# Surface energy, work function, density of states near the Fermi level and maximum atomic spin moment of films that contain manganese

For 10 films that contain manganese the calculated surface energy, work function, density of states near the Fermi level and maximum atomic spin moment are given below. The calculations used LDA and were run in SIESTA 5.4.2.

| crystal | crystal structure | film | surface energy (J/m²) | work function (eV) | DOS within 0.2 eV of the Fermi level (states/eV per atom) | max. spin moment of an atom (μB) |
|---|---|---|---|---|---|---|
| MnPtSb(110) | half-Heusler | 8.8 Å | 1.4 | 4.6 | 0.307 | 3.949 |
| MnZnS2(110) | P4/mmm | 4.9 Å | 0.6 | 4.5 | 0.320 | 4.061 |
| MnNiSb(110) | half-Heusler | 10.3 Å | 1.7 | 4.5 | 0.381 | 3.907 |
| MnAu2(001) | I4/mmm | 4.3 Å | 2.0 | 4.8 | 0.481 | 3.973 |
| MnGa(110) | P4/mmm | 7.5 Å | 2.0 | 4.5 | 0.639 | 2.692 |
| MnPdGe(10-10) | P-62m | 4.0 Å | 1.8 | 4.7 | 0.652 | 3.643 |
| CaMn2AsP(11-20) | P3m1 | 3.7 Å | 1.5 | 3.8 | 0.687 | 2.925 |
| MnNi2Sb(110) | Heusler | 6.2 Å | 1.6 | 4.5 | 0.716 | 3.609 |
| MnCoNi2(110) | Pmmm | 7.9 Å | 2.9 | 5.2 | 1.429 | 3.148 |
| MnFe(110) | CsCl type | 5.9 Å | 3.6 | 5.0 | 1.581 | 1.539 |

In most pairs of crystals, the one with the larger maximum atomic spin moment has the lower density of states near the Fermi level. Compare MnNi2Sb(110) and MnGa(110): maximum atomic spin moment 3.609 μB and 2.692 μB, density of states near the Fermi level 0.716 states/eV per atom and 0.639 states/eV per atom. Here the crystal with the larger maximum atomic spin moment has the higher density of states near the Fermi level, against the trend.